The table gives density and volume per atom of 8 crystals of space group Cm that contain bismuth. These are calculated values, obtained with r2SCAN in GPAW 26.7.0. Unlike the other columns, mean atomic mass is not a calculated value. It is set by the formula.

```
crystal,density (g/cm³),volume per atom (Å³),mean atomic mass (u)
InB2Bi2As,7.8,22.3,105
Al3InBi3As,6.0,31.0,112
Cu5AuSn4Bi2,9.6,20.4,117
Ge2BiSbTe5,6.3,32.6,124
Ga2InBi2As,6.8,30.5,125
Bi2Sb2Te4SeS,6.4,33.2,128
Ge2Bi2Te5,6.7,33.2,133
TaNbBi2,12.5,23.0,173
```

Sorting by density roughly reverses the order by volume per atom. A higher density mostly means a smaller volume per atom. An exception: Ge2Bi2Te5 has a higher density than Al3InBi3As (6.7 g/cm³, 6.0 g/cm³), but a larger volume per atom (33.2 Å³, 31.0 Å³). Density is mean atomic mass divided by volume per atom. Ge2Bi2Te5 has the larger volume per atom, but its mean atomic mass is 133 u, against 112 u for Al3InBi3As. That makes Ge2Bi2Te5 the denser one. Grouped by whether they contain tellurium: mean volume per atom is 33.0 Å³ for the 3 that do and 25.4 Å³ for those that do not.